# Exercise: density and volume per atom of crystals that contain tin

Below are 7 crystals that contain tin. Their density and volume per atom were computed at the PET-MAD-S 1.6 level with UPET. The calculations do not produce the mean atomic mass. That value is fixed by the composition of each crystal.

| crystal | density (g/cm³) | mean atomic mass (u) | volume per atom (Å³) |
|---|---|---|---|
| SnPb3F12 (P4/mmm) | 4.477 | 61 | 22.45 |
| Sn3Se2S (I4/mmm) | 5.696 | 91 | 26.53 |
| Sn2Pb (P2) | 8.402 | 148 | 29.29 |
| BaGe3SnO9 (P-6c2) | 4.795 | 44 | 15.28 |
| ScTaSn2O6 (Fm-3m) | 6.980 | 56 | 13.31 |
| Si2SnO6 (C222) | 3.090 | 30 | 16.17 |
| Hf2Sn2SeS7 (P1) | 5.957 | 75 | 20.86 |

The volume per atom and the mean atomic mass go roughly hand in hand here. A larger volume per atom generally comes with a higher mean atomic mass. An exception to the trend: Si2SnO6 has a larger volume per atom than ScTaSn2O6 (16.17 Å³ against 13.31 Å³), but a lower mean atomic mass (30 u against 56 u). Split the table into two groups. The 3 crystals that contain oxygen have a mean volume per atom of 14.92 Å³. The others have a mean of 24.78 Å³.